### Point defects in crystals that contain tin: computed defect formation energy, outward shift of the neighbours and maximum shift of a host atom

The following defect formation energy, outward shift of the neighbours and maximum shift of a host atom of 8 point defects in crystals that contain tin were calculated with MACE at the MACE-MPA-0 level.

```
crystal	crystal structure	defect	defect formation energy (eV)	mean outward shift of neighbours (Å)	max. shift of a host atom (Å)
Si5Ge5Sn2	P3m1	Ge vacancy (site 1 of 5), cell of 35 atoms	2.512	-0.235	0.44
Si5Ge6Sn	Cm	Si vacancy (site 4 of 5), cell of 35 atoms	2.110	-0.223	0.24
CoCu2SnS4	I-42m	Co-on-Cu antisite, cell of 32 atoms	0.390	-0.065	0.07
LiMgPtSn	F-43m	Mg-on-Sn antisite, cell of 32 atoms	0.050	-0.024	0.05
Zr3Sn	Pm-3n	Zr-on-Sn antisite, cell of 32 atoms	0.356	-0.014	0.02
Ti2SnC	P6_3/mmc	Ti-on-Sn antisite, cell of 32 atoms	0.814	-0.009	0.04
Ba2TaSnO6	P4/mmm	Ba vacancy (site 2 of 3), cell of 39 atoms	1.635	0.029	0.08
Ga2Ag9Sn	P-3m1	Sn-on-Ga antisite, cell of 36 atoms	0.037	0.055	0.07
```

In general, the maximum shift of a host atom is larger where the defect formation energy is higher. The tendency does not hold for the Ti-on-Sn antisite in Ti2SnC and the Sn-on-Ga antisite in Ga2Ag9Sn. With a higher defect formation energy (0.814 eV against 0.037 eV), the Ti-on-Sn antisite in Ti2SnC still has a smaller maximum shift of a host atom (0.04 Å against 0.07 Å). The defect formation energy of the Ge vacancy in Si5Ge5Sn2, 2.512 eV, is the highest defect formation energy listed, while that of the Sn-on-Ga antisite in Ga2Ag9Sn, 0.037 eV, is the lowest defect formation energy.